This table collects calculated mean nearest-neighbour distance and density for 9 crystals of space group P6_3mc, obtained with SevenNet-l3i5 as implemented in SevenNet.

| crystal | mean nearest-neighbour distance (Å) | density (g/cm³) |
|---|---|---|
| AlSbO4 | 1.7600 | 2.46 |
| AlBiO4 | 1.7887 | 3.08 |
| MgZn2O3 | 1.9989 | 4.55 |
| MgCd4O5 | 2.1561 | 5.69 |
| SmCuSn | 2.8121 | 8.10 |
| MgTe | 2.8177 | 3.65 |
| LaAuGe | 2.8205 | 9.34 |
| LaAuSn | 2.9605 | 9.44 |
| LaAuPb | 3.0148 | 10.81 |

On the whole, the density follows the mean nearest-neighbour distance, with a larger mean nearest-neighbour distance usually accompanied by a higher density. This does not hold for MgTe and MgCd4O5. The mean nearest-neighbour distance of MgTe is larger (2.8177 Å against 2.1561 Å), while its density is lower (3.65 g/cm³ against 5.69 g/cm³). At 10.81 g/cm³, the density of LaAuPb is the highest in the table, while AlSbO4 has the lowest, 2.46 g/cm³.